This section collects minimum direct gap, formation energy, density and mean nearest-neighbour distance for 8 crystals that contain indium. The values are results of PBEsol calculations carried out with the unnamed code.

```
crystal	minimum direct gap (eV)	formation energy (eV/atom)	density (g/cm³)	mean nearest-neighbour distance (Å)
InTlTe2 (I4/mcm)	0.394	-0.3262	7.57	3.01
Hf2InPt2Sb (I-42d)	0.887	-0.9099	12.98	2.72
InTlS2 (I4/mcm)	0.651	-0.5241	6.42	2.70
Al2In4As3P3 (Cm)	0.688	-0.2877	4.62	2.49
Sc2AlIn2N5 (C2/m)	1.597	-0.9316	6.18	2.17
Sr2NbInO6 (P4/mmm)	1.829	-2.5980	5.83	2.14
ScIn3O6 (R3)	2.256	-2.1052	6.47	2.10
GaInGeO4 (R3m)	1.683	-1.4443	5.85	2.02
```

There is a general tendency for the mean nearest-neighbour distance to be smaller in crystals whose minimum direct gap is larger. Against this trend, Hf2InPt2Sb has a larger minimum direct gap than InTlS2 (0.887 eV versus 0.651 eV), and still the mean nearest-neighbour distance of Hf2InPt2Sb is larger: 2.72 Å against 2.70 Å.

Whether each of these crystals can be made is not answered by calculations of this type, and some exist only on paper.